Volume per atom and maximum atomic spin moment of crystals of three elements

Each row of the table is one of 12 crystals of three elements. The columns hold volume per atom and maximum atomic spin moment. These were obtained from calculations with PBEsol in Quantum ESPRESSO.

| crystal | volume per atom (Å³) | max. spin moment of an atom (μB) |
|---|---|---|
| K2MnF4 (I4/mmm) | 16.23 | 4.13 |
| Mn2PCl (R-3m) | 15.57 | 2.64 |
| Fe2SiSn (P-6m2) | 14.85 | 1.40 |
| LiMnF3 (cubic perovskite) | 13.67 | 4.03 |
| Fe3NiP (Pm-3m) | 13.51 | 2.07 |
| Mn3FeIr12 (Im-3m) | 13.43 | 2.16 |
| Ta2CoO6 (C2/m) | 11.97 | 2.45 |
| FeCo6Pt (P4/mmm) | 11.18 | 2.59 |
| VSnO4 (Cmmm) | 10.94 | 0.80 |
| VSi3C4 (P3m1) | 10.57 | 0.28 |
| ZnCo3C (Pm-3m) | 9.98 | 0.35 |
| Cr4CN3 (Cmmm) | 8.30 | 1.57 |

Of all crystals in the table, K2MnF4 has the largest volume per atom, with 16.23 Å³. Cr4CN3 has the smallest, with 8.30 Å³. The volume per atom and the maximum atomic spin moment mostly rise together. Where the volume per atom is larger, the maximum atomic spin moment is usually larger too. Fe2SiSn and FeCo6Pt are an example of an exception. Although the volume per atom of Fe2SiSn is larger, at 14.85 Å³ against 11.18 Å³, its maximum atomic spin moment is smaller, at 1.40 μB against 2.59 μB. LiMnF3 and Fe3NiP stand close together in volume per atom, at 13.67 Å³ and 13.51 Å³. In maximum atomic spin moment they are clearly apart, at 4.03 μB and 2.07 μB.